Results for crystals of space group P4/mmm (band gaps)

I calculated the band gaps of 18 crystals of space group P4/mmm with G0W0@PBE, using VASP 6.6.1, and the values are collected in the table below. The atomic positions and cells were taken from a prior PBEsol relaxation. I added the mean atomic mass for comparison, but it comes straight from the formula rather than from the calculations.

| crystal | mean atomic mass (u) | band gap (eV) |
|---|---|---|
| CsGeI2Cl | 99 | 0.71 |
| SrAlS2F | 40 | 1.83 |
| Sc2AlInN4 | 36 | 1.83 |
| K2NbSbO6 | 39 | 1.88 |
| GaAlN2 | 31 | 2.39 |
| ZrAl2PbO6 | 45 | 3.08 |
| SrTi2PbO6 | 49 | 3.10 |
| SrZrAl2O6 | 33 | 3.13 |
| BaNa4S2I2 | 61 | 3.63 |
| SrHfAl2O6 | 42 | 3.64 |
| BaNa4S2Br2 | 50 | 3.86 |
| SrHf2SnO6 | 66 | 3.96 |
| Cs2PtCl4 | 86 | 4.67 |
| CsN3 | 44 | 6.05 |
| K2BrCl | 48 | 7.02 |
| CsNaF2 | 48 | 7.14 |
| BaSrCl4 | 61 | 7.53 |
| Li2ClF | 17 | 9.73 |

There is no pattern I can make out linking mean atomic mass to band gap for these crystals. The band gap ranges from 0.71 eV for CsGeI2Cl up to 9.73 eV for Li2ClF.